Crystals that contain platinum: computed longitudinal speed of sound, shear modulus and volume per atom

The following table holds the longitudinal speed of sound, shear modulus and volume per atom of 6 crystals that contain platinum. All values come from calculations with PET-MAD-S 1.6 in UPET 0.3.1.

| crystal | structure | longitudinal speed of sound (km/s) | shear modulus (GPa) | volume per atom (Å³) |
|---|---|---|---|---|
| Ga2Pt | antifluorite | 3.386 | 9.05 | 17.54 |
| In2Pt | antifluorite | 3.313 | 21.99 | 21.92 |
| Al2Pt | antifluorite | 4.620 | 33.26 | 17.24 |
| Hf4CdPt | C2/m | 3.584 | 44.02 | 20.30 |
| TiPtGe2 | Pmn2_1 | 4.474 | 53.31 | 16.72 |
| AgPtW3Mo3 | Pmmm | 4.704 | 78.75 | 15.64 |

Crystals with a higher longitudinal speed of sound mostly have a smaller volume per atom. Al2Pt departs from this tendency. Its longitudinal speed of sound is higher than that of TiPtGe2 (4.620 km/s against 4.474 km/s), but its volume per atom is larger (17.24 Å³ against 16.72 Å³). The longitudinal speed of sound is highest for AgPtW3Mo3, at 4.704 km/s, and lowest for In2Pt, at 3.313 km/s. The longitudinal speed of sound falls steadily through the series Al2Pt 4.620 km/s, Ga2Pt 3.386 km/s, In2Pt 3.313 km/s, in which one element descends its group.